Surface energy, electron affinity, ionisation energy and minimum direct gap of films that contain zinc

Calculated values of the surface energy, electron affinity, ionisation energy and minimum direct gap are reported for 14 films that contain zinc. All calculations were performed with VASP at the PBEsol level.

```
crystal           crystal structure    film  surface energy (J/m²)  electron affinity (eV)  ionisation energy (eV)  minimum direct gap (eV)
ZnBe3O4(110)                   Amm2   3.9 Å                  1.278                   3.100                    6.57                      3.5
ZnS(110)                zinc blende   3.8 Å                  0.425                   3.230                    6.07                      2.8
ZnCdF4(100)                    Cmmm  13.9 Å                  0.518                   5.923                    8.39                      2.5
Mg3Zn2O5(010)                  Immm   8.5 Å                  0.905                   2.723                    5.19                      2.5
Zn3HgS4(010)                     Cm   7.7 Å                  0.352                   4.055                    6.04                      2.0
BaSrZn2S2O2(010)               Amm2   9.6 Å                  0.819                   2.724                    4.68                      2.0
Zn2CdSeS2(100)                 Imm2   7.9 Å                  0.406                   3.972                    5.84                      1.9
ZnCdHgSe3(11-20)               P3m1   8.4 Å                  0.255                   4.442                    5.59                      1.1
CaZn2P2(10-11)                P-3m1   9.2 Å                  1.037                   3.883                    4.83                      0.9
ZnBi(001)                      Pbca   4.1 Å                  0.329                   3.461                    4.06                      0.8
ZnTe(10-10)                  P6_422  13.5 Å                  0.343                   4.140                    4.90                      0.8
K4ZnAsP(11-20)                  R3m  11.3 Å                  0.304                   2.213                    2.80                      0.6
NaZnAs(100)                  P4/nmm   4.1 Å                  0.511                   2.782                    3.27                      0.5
NaZnP(100)                   P4/nmm   6.0 Å                  0.652                   3.396                    3.86                      0.5
```

As a general tendency, crystals whose minimum direct gap is larger also have a higher ionisation energy. This tendency is not followed by BaSrZn2S2O2(010) and ZnCdHgSe3(11-20). Although the minimum direct gap of BaSrZn2S2O2(010) is larger (2.0 eV against 1.1 eV), its ionisation energy of 4.68 eV is lower than the 5.59 eV of ZnCdHgSe3(11-20). A mean minimum direct gap of 2.7 eV is found for the 3 crystals that contain oxygen, and of 1.3 eV for the others.